**Crystals of space group P6_3/mmc: minimum direct gaps**

I calculated the minimum direct gaps of 7 crystals of space group P6_3/mmc with PBEsol, using Quantum ESPRESSO 7.5, and collected the results in the table below. The structures used here had already been relaxed with PBE. Note on the mean atomic mass: it is derived from the formula, not from the calculations.

| crystal | minimum direct gap (eV) | mean atomic mass (u) |
|---|---|---|
| NaNbSe2 | 1.148 | 68.5 |
| YAlO3 | 3.797 | 32.8 |
| ScN | 1.102 | 29.5 |
| NaNbO2 | 1.660 | 37.0 |
| MgO | 3.186 | 20.2 |
| NaNbS2 | 1.334 | 45.0 |
| Si | 0.904 | 28.1 |

Across this table, the minimum direct gap shows no clear dependence on the mean atomic mass. Of the crystals in the table, 3 contain oxygen. Their mean minimum direct gap is 2.881 eV, while the others average 1.122 eV.